We calculate the formation energy, band gap and volume per atom of 10 crystals of three elements with HSE06, using VASP 6.6.1, and collect the results in the table below.

| crystal | structure | formation energy (eV/atom) | band gap (eV) | volume per atom (Å³) |
|---|---|---|---|---|
| Cu2GeS3 | Cc | -0.4255 | 1.4 | 18.593 |
| Al3GaO6 | R3 | -2.8827 | 6.9 | 8.758 |
| ScInS2 | R-3m | -1.4415 | 0.8 | 22.771 |
| ScRhS | half-Heusler | -1.2422 | 0.4 | 16.921 |
| KTlO | C2/m | -0.9458 | 1.9 | 23.948 |
| Li3NbO4 | I-42m | -2.5240 | 7.1 | 11.371 |
| MgSn2S3 | Immm | -0.6844 | 0.4 | 22.463 |
| Ga2SiSe | I-42d | -0.3073 | 1.8 | 23.146 |
| Zn2SiO4 | Cmmm | -1.9384 | 3.8 | 9.656 |
| GaIn6Sb7 | R3 | -0.2274 | 0.3 | 34.090 |

- The band gap and the formation energy tend to run in opposite directions: where the band gap is larger, the formation energy is usually lower.
- A case that does not fit is the comparison of Ga2SiSe (band gap 1.8 eV, formation energy -0.3073 eV/atom) with ScRhS (band gap 0.4 eV, formation energy -1.2422 eV/atom), where the larger band gap is accompanied by a higher formation energy.
- Averaging over the 4 crystals that contain oxygen, we obtain a band gap of 4.9 eV. The remaining crystals average 0.8 eV.